Crystals that contain boron and their calculated effective hole mass, minimum direct gap and volume per atom

The following table gives calculated values of effective hole mass, minimum direct gap and volume per atom for 12 crystals that contain boron. The calculations were carried out in CP2K at the PBE+D3(BJ) level.

```
crystal            hole mass (mₑ)  minimum direct gap (eV)  volume per atom (Å³)
B2Te5 (I4/m)                 0.33                      1.1                 26.04
AlInBAs3 (Cm)                0.12                      0.5                 21.04
AlBSbAs (R3m)                0.22                      1.3                 20.93
InB5Sb3N3 (C2)               0.22                      0.6                 18.82
AlB3P4 (P-6m2)               0.55                      0.5                 17.40
AlB5As3N3 (C2)               0.47                      1.5                 15.81
AlBP2 (P-4m2)                0.32                      0.7                 15.58
BAs (zinc blende)            0.23                      3.3                 13.63
BP (R-3m)                    0.27                      2.5                 11.50
LuBO3 (R-3c)                 1.32                      5.6                 11.41
B4PN3 (Pmm2)                 0.45                      1.4                 10.40
AlB7N8 (Imm2)                1.26                      2.8                  9.47
```

As a rule, though not without exceptions, the crystals with a larger minimum direct gap are those with a smaller volume per atom. Not all crystals follow the trend, as B2Te5 and AlB3P4 show. The minimum direct gap is larger for B2Te5 (1.1 eV versus 0.5 eV), but the volume per atom of B2Te5, 26.04 Å³, is larger than that of AlB3P4, 17.40 Å³.